The maximum shift of a host atom and outward shift of the neighbours of point defects in crystals that contain tantalum

The maximum shift of a host atom and outward shift of the neighbours of 9 point defects in crystals that contain tantalum were computed with PBE. GPAW was used for all runs, and the table shows the results.

| crystal | crystal structure | defect | max. shift of a host atom (Å) | mean outward shift of neighbours (Å) |
|---|---|---|---|---|
| Ta2VOs | Heusler | V-on-Ta antisite, cell of 32 atoms | 0.041 | -0.03 |
| TaV2 | cubic Laves | Ta vacancy, cell of 23 atoms | 0.078 | 0.05 |
| TaNbC2 | P-6m2 | Ta vacancy, cell of 35 atoms | 0.079 | 0.04 |
| TaWMo | P3m1 | Mo-on-Ta antisite, cell of 27 atoms | 0.036 | -0.02 |
| TaMoSe2S2 | – | Ta vacancy, sheet, cell of 35 atoms | 0.210 | -0.09 |
| TaNbP2 | Imm2 | Ta vacancy, cell of 35 atoms | 0.073 | -0.04 |
| TaNbP4 | Cm | Nb vacancy, cell of 35 atoms | 0.381 | -0.03 |
| TaGaC2 | R3m | Ta vacancy, cell of 27 atoms | 0.450 | 0.24 |
| TiTa3C4 | Pmmm | Ti-on-Ta antisite (site 1 of 2), cell of 32 atoms | 0.015 | -0.01 |

Here the maximum shift of a host atom and the outward shift of the neighbours seem unrelated. Neither tracks the other in a clear way. The outward shift of the neighbours ranges from -0.09 Å for the Ta vacancy in TaMoSe2S2 to 0.24 Å for the Ta vacancy in TaGaC2.